**Results for crystals that contain oxygen: formation energy, density and minimum optical phonon frequency**

Here you find 6 crystals that contain oxygen. For each of them, the formation energy, density and minimum optical phonon frequency were calculated with SevenNet-l3i5 in SevenNet 0.13.0, and the table shows the results.

```
crystal,structure,formation energy (eV/atom),density (g/cm³),min. optical phonon at Γ (cm⁻¹)
KLaTi2O6,Amm2,-3.058,5.0,60
KScHf2O6,P4/mmm,-2.966,6.6,-287
BaSrNb2O6,Fm-3m,-2.759,6.0,66
Zr2Pb3O7,I4/mmm,-2.131,8.1,-116
ScZn4InO7,P6_3/mmc,-1.827,5.3,27
MgH2SO5,C2/c,-1.668,2.5,74
```

The highest minimum optical phonon frequency in the table belongs to MgH2SO5 and the lowest minimum optical phonon frequency to KScHf2O6. As a tendency, a crystal with a higher minimum optical phonon frequency has a lower density. One exception is BaSrNb2O6, whose minimum optical phonon frequency of 66 cm⁻¹ is higher than the 60 cm⁻¹ of KLaTi2O6, whilst its density, 6.0 g/cm³, is higher than 5.0 g/cm³.

A negative entry in this table is not a true negative frequency but an imaginary one. Its presence shows that the structure is not stable in this form.